The table below gives the density of states near the Fermi level and elastic constant C44 of 15 crystals of space group P-3m1, calculated with PBEsol in VASP 6.6.1.

| crystal | DOS within 0.2 eV of the Fermi level (states/eV per atom) | C44 (GPa) |
|---|---|---|
| ZnPb2Te3 | 0.09 | 20.89 |
| SrMg2Si2 | 0.92 | 22.78 |
| CuPtSb2 | 0.35 | 34.50 |
| KTiS2 | 0.66 | 36.39 |
| AlIn2SbP2 | 0.37 | 36.52 |
| CuPdSb2 | 0.39 | 37.20 |
| Cu2Pt3 | 1.44 | 37.58 |
| Cu3Bi2 | 0.37 | 41.66 |
| NiCu2Ag | 0.53 | 42.26 |
| Ti2NbAl3 | 0.65 | 43.48 |
| BaSi2 | 0.38 | 52.35 |
| PdPtSn2 | 0.40 | 64.30 |
| Zr2Hf2CN3 | 0.27 | 130.16 |
| TaVC2 | 0.56 | 171.37 |
| HfTi2CN2 | 0.33 | 207.46 |

- Of all entries, ZnPb2Te3 shows the lowest elastic constant C44, 20.89 GPa, while HfTi2CN2 shows the highest, 207.46 GPa.
- No clear trend links the elastic constant C44 to the density of states near the Fermi level in the data shown.
- The mean elastic constant C44 is 169.66 GPa among the 3 crystals that contain carbon and 39.16 GPa among those that do not.
- For CuPdSb2 and Cu2Pt3, the elastic constant C44 is almost the same (37.20 GPa against 37.58 GPa), whereas the density of states near the Fermi level differs clearly (0.39 states/eV per atom against 1.44 states/eV per atom).

These results say nothing about whether each crystal can actually be made. Some are known only from calculations.